Each row gives the electron affinity, ionisation energy, surface energy and band gap of one of 11 films with (10-10) faces, as calculated with PBEsol in VASP.

| crystal | crystal structure | film | electron affinity (eV) | ionisation energy (eV) | surface energy (J/m²) | band gap (eV) |
|---|---|---|---|---|---|---|
| Sc2Al3InN6(10-10) | P31m | 4.9 Å | 2.76 | 4.38 | 1.7 | 1.620 |
| BP(10-10) | wurtzite | 16.5 Å | 4.54 | 4.88 | 1.7 | 0.346 |
| BeO(10-10) | wurtzite | 9.3 Å | 1.36 | 7.09 | 1.5 | 5.734 |
| ScAuO2(10-10) | P6_3/mmc | 8.4 Å | 3.18 | 5.09 | 0.8 | 1.909 |
| NaLi2H3(10-10) | P-3m1 | 7.9 Å | 1.40 | 3.51 | 0.8 | 2.109 |
| Sr2MgH6(10-10) | P-3m1 | 14.1 Å | 1.18 | 2.78 | 0.7 | 1.607 |
| InAs(10-10) | wurtzite | 7.5 Å | 4.13 | 4.93 | 0.5 | 0.806 |
| Sn3Te2Se(10-10) | P-3m1 | 7.6 Å | 4.45 | 4.85 | 0.4 | 0.404 |
| Zn2CdSe3(10-10) | P6_3mc | 10.6 Å | 4.24 | 5.55 | 0.3 | 1.317 |
| HgTe(10-10) | P3_121 | 6.5 Å | 4.43 | 4.84 | 0.3 | 0.411 |
| RbZnBr3(10-10) | P6_3/mmc | 19.1 Å | 2.53 | 5.64 | 0.1 | 3.108 |

- Crystals with a larger electron affinity mostly have a smaller band gap.
- An exception: RbZnBr3(10-10), with electron affinity 2.53 eV, has a band gap of 3.108 eV, while Sr2MgH6(10-10), with electron affinity 1.18 eV, has 1.607 eV. So RbZnBr3(10-10) has the larger electron affinity, but its band gap is larger.
- Band gap ranges from 0.346 eV for BP(10-10) to 5.734 eV for BeO(10-10).